Each row of the table is one of 6 crystals of space group R3 that contain oxygen. The minimum direct gap and lattice parameter a are given for each. The calculations used SCAN and were run in GPAW.

| crystal | minimum direct gap (eV) | a (Å) |
|---|---|---|
| CsKHfH6O6 | 5.60 | 6.95 |
| CsKPbH6O6 | 2.80 | 6.91 |
| CsKSnH6O6 | 4.42 | 6.91 |
| CsKGeH6O6 | 4.66 | 6.81 |
| ZnCdSn2O6 | 2.04 | 5.39 |
| MgCdSn2O6 | 2.57 | 5.37 |

- The minimum direct gap and the lattice parameter a tend to rise together in this table. A crystal with a larger minimum direct gap will most often have a larger lattice parameter a. A few may break the pattern.
- The trend does not hold for every pair. Compare CsKGeH6O6 with CsKPbH6O6. The minimum direct gap of CsKGeH6O6 is 4.66 eV, that of CsKPbH6O6 is 2.80 eV. But the lattice parameter a of CsKGeH6O6 is smaller, at 6.81 Å against 6.91 Å.
- Start with the extremes. CsKHfH6O6 has the largest lattice parameter a in the table, at 6.95 Å. MgCdSn2O6 has the smallest, at 5.37 Å.